Elastic constant C33 and Young's modulus of crystals that contain arsenic

For 11 crystals that contain arsenic, we calculated elastic constant C33 and Young's modulus with PET-OMat-S in UPET. The results are in the table. Not all of these crystals may be possible to make. Some are known only from calculations.

```
crystal,C33 (GPa),Young's modulus (GPa)
TiMn6Al3As3 (P-6m2),273.3,221.3
TiAs (NiAs type),161.0,138.8
Al3As2P (P3m1),145.8,105.2
Hf4As4C (I4/mmm),118.8,40.7
Al3Ga2Sb2As3 (R3m),114.1,80.5
Mg4ZnHgAs4 (P3m1),81.9,51.8
AlIn6Sb5As2 (R3m),80.8,50.5
MgSnAs2 (R3m),69.0,46.3
LiAsSe2 (R-3m),68.7,67.6
In2AgAsSe2 (I-4m2),59.4,46.0
Sn6SbAs3 (R-3m),44.9,15.3
```

Across the table, the elastic constant C33 ranges from 44.9 GPa for Sn6SbAs3 to 273.3 GPa for TiMn6Al3As3. In most cases, the crystal with the higher Young's modulus also has the higher elastic constant C33.

Compare LiAsSe2 and Hf4As4C. LiAsSe2 has a higher Young's modulus (67.6 GPa, against 40.7 GPa for Hf4As4C), but a lower elastic constant C33 (68.7 GPa, against 118.8 GPa). The 4 crystals that contain aluminium have a mean elastic constant C33 of 153.5 GPa. For the others, the mean is 86.2 GPa.